Table: density, maximum zone-centre phonon frequency without LO shift and formation energy for crystals of space group R3m

Below are 8 crystals of space group R3m with their density, maximum zone-centre phonon frequency without LO shift and formation energy, each calculated in UPET using PET-MAD-S 1.6.

| crystal | density (g/cm³) | max. phonon at Γ, no LO shift (cm⁻¹) | formation energy (eV/atom) |
|---|---|---|---|
| CaAg4SbP | 7.149 | 216.29 | -0.301 |
| Ga7Sb5As2 | 5.446 | 258.84 | -0.272 |
| SnPbSeS | 6.692 | 176.54 | -0.550 |
| InCuSe2 | 5.710 | 238.32 | -0.506 |
| LiBiTe2 | 5.146 | 264.36 | -0.454 |
| Al2InBSb4 | 4.965 | 534.20 | 0.055 |
| B4SbAs2P | 5.034 | 745.68 | -0.020 |
| Mo4Ge3Sn | 8.407 | 305.55 | 0.357 |

Of all entries, B4SbAs2P has the highest maximum zone-centre phonon frequency without LO shift, 745.68 cm⁻¹, and SnPbSeS the lowest, 176.54 cm⁻¹. Across the table, formation energies and maximum zone-centre phonon frequencies without LO shift mostly rise together. Exceptions exist, among them Mo4Ge3Sn and B4SbAs2P. The formation energy of Mo4Ge3Sn is higher (0.357 eV/atom versus -0.020 eV/atom), while its maximum zone-centre phonon frequency without LO shift is lower (305.55 cm⁻¹ versus 745.68 cm⁻¹).